Here are 8 crystals that contain rhenium, each with its density and formation energy. The numbers come from calculations with rev-vdW-DF2, run in Quantum ESPRESSO 7.5.

```
crystal             density (g/cm³)  formation energy (eV/atom)
Re4Te5SeS2 (P3m1)             9.598                        0.08
ReTe2 (R3m)                   9.364                        0.23
ReWSe4 (P-6m2)                9.311                       −0.31
ReSeS (P6_3mc)                8.887                       −0.26
ReMoTe2Se2 (P-6m2)            8.269                       −0.14
ReMoTe2S2 (P-6m2)             7.633                       −0.29
NbReTe2S2 (P-6m2)             7.482                       −0.33
Ti2ReWS8 (Pmm2)               5.476                       −1.07
```

The density is highest for Re4Te5SeS2 (9.598 g/cm³) and lowest for Ti2ReWS8 (5.476 g/cm³). The density and the formation energy mostly move together. A higher density usually comes with a higher formation energy. The tendency does not hold for ReWSe4 and ReMoTe2Se2. Of the two, ReWSe4 has the higher density, at 9.311 g/cm³ compared with 8.269 g/cm³. But its formation energy of −0.31 eV/atom is lower than the −0.14 eV/atom of ReMoTe2Se2.